### Calculated maximum zone-centre phonon frequency without LO shift, volume per atom and minimum optical phonon frequency for crystals that contain germanium

This table holds calculated maximum zone-centre phonon frequency without LO shift, volume per atom and minimum optical phonon frequency for 7 crystals that contain germanium. The method was PBE, run in VASP. Mean atomic mass comes from the chemical formula alone. No calculation was needed for it.

| crystal | structure | max. phonon at Γ, no LO shift (cm⁻¹) | mean atomic mass (u) | volume per atom (Å³) | min. optical phonon at Γ (cm⁻¹) |
|---|---|---|---|---|---|
| HfGeO4 | Pnc2 | 752.5 | 52.52 | 10.88 | 94.1 |
| SiGeO4 | F-43m | 1122.5 | 27.45 | 19.20 | −129.9 |
| LaPd2Ge2 | I4/mmm | 215.6 | 99.40 | 19.82 | 43.4 |
| Si3Ge2Sn | Imm2 | 438.4 | 58.04 | 24.01 | 65.0 |
| Si3Ge4Sn | Amm2 | 379.2 | 61.69 | 23.77 | 40.6 |
| Si5GeC6 | P3m1 | 908.0 | 23.76 | 10.78 | 120.4 |
| SiGe3O8 | C2 | 1027.6 | 31.16 | 15.56 | 67.1 |

Compare the volume per atom with the mean atomic mass. In most cases the crystal whose volume per atom is larger also has the higher mean atomic mass. Compare SiGeO4 and HfGeO4. SiGeO4 has the larger volume per atom, 19.20 Å³ against 10.88 Å³. But its mean atomic mass, 27.45 u, is lower than the 52.52 u of HfGeO4. Of all the crystals here, Si3Ge2Sn has the largest volume per atom: 24.01 Å³. At the other end sits Si5GeC6, with 10.78 Å³. Look for negative frequencies first. Each one is an imaginary frequency, and even one is enough to show that the structure is unstable in this form.